# Results for films with (11-20) faces: surface energy and mean nearest-neighbour distance

The table below lists the surface energy and mean nearest-neighbour distance of 15 films with (11-20) faces, calculated with SevenNet-l3i5+D3(BJ) in SevenNet.

```
crystal,crystal structure,film,surface energy (J/m²),mean nearest-neighbour distance (Å)
Li2TaNbO6(11-20),R-3,10.3 Å,1.255,1.906
CsGeCl3(11-20),R3m,7.7 Å,0.158,2.603
In3SbAs2(11-20),P3m1,4.4 Å,0.488,2.689
KBiS2(11-20),R-3m,12.3 Å,0.503,2.756
MgGeN2(11-20),P3m1,6.4 Å,1.474,1.864
ScGaIn2N4(11-20),R-3m,8.0 Å,1.850,2.124
ZnGeN2(11-20),R3m,9.7 Å,1.508,1.859
GaAlAs2(11-20),P3m1,6.0 Å,0.841,2.442
ZnCd2Te3(11-20),P3m1,6.9 Å,0.370,2.709
LuScNi2Sb2(11-20),R3m,4.3 Å,1.610,2.546
CdS(11-20),wurtzite,6.3 Å,0.522,2.492
MgZnSe2(11-20),R3m,6.1 Å,0.656,2.442
MgZnO2(11-20),R-3m,7.5 Å,2.139,2.051
BaAgBi(11-20),P6_3/mmc,9.8 Å,0.728,3.039
Ba2PCl(11-20),R-3m,4.6 Å,0.548,3.041
```

Crystals with a higher surface energy generally have a smaller mean nearest-neighbour distance, although the trend is not without exceptions. Compare Ba2PCl(11-20) with CsGeCl3(11-20): the former has the higher surface energy, at 0.548 J/m² against 0.158 J/m², but its mean nearest-neighbour distance of 3.041 Å is larger than the 2.603 Å of CsGeCl3(11-20). The comparison of ScGaIn2N4(11-20) with MgGeN2(11-20) also runs counter to the trend. With 1.850 J/m², ScGaIn2N4(11-20) has the higher surface energy (the value for MgGeN2(11-20) is 1.474 J/m²), but its mean nearest-neighbour distance of 2.124 Å is larger than the 1.864 Å obtained for MgGeN2(11-20). The largest mean nearest-neighbour distance in the table belongs to Ba2PCl(11-20), at 3.041 Å, and the smallest to ZnGeN2(11-20), at 1.859 Å.